### Point defects in crystals that contain sulfur and their distance to the site's neighbours and change in volume per atom

For 10 point defects in crystals that contain sulfur, we calculated the distance to the site's neighbours and change in volume per atom with PBE, running VASP 6.6.1. Here is what came out.

| crystal | crystal structure | defect | mean distance to neighbours (Å) | change in volume (%) |
|---|---|---|---|---|
| Pb6Se5S | C2/m | 10% P | 2.9512 | -1.82 |
| Sn2TeS3 | Ima2 | 8.33% Cl | 2.8549 | 1.36 |
| MgCdTeS | P3m1 | 11.1% Ag, +1% biaxial strain in the (0001) plane | 2.7062 | 0.37 |
| InS | Pnnm | 25% As | 2.6617 | 10.50 |
| Ti2CuS4 | spinel | 6.25% Cl | 2.5942 | 0.72 |
| Al3GaS6 | R3 | 16.7% P | 2.5393 | 2.50 |
| Nb2BiSbS4 | P-3m1 | P-doped, cell of 32 atoms | 2.4887 | 0.12 |
| ZnS | P6_3mc | 6.25% Ga | 2.4481 | 1.51 |
| PdS | P4_2/m | 12.5% Au | 2.3971 | 1.52 |
| CuAgS | Cmcm | Co-doped, +1.5% biaxial strain in the (001) plane, cell of 24 atoms | 2.3102 | 0.32 |

Pb6Se5S with 10% P comes out on top for distance to the site's neighbours with 2.9512 Å, while Co-doped CuAgS sits at the bottom with 2.3102 Å. Knowing the distance to the site's neighbours of a crystal in this table tells us little about its change in volume per atom.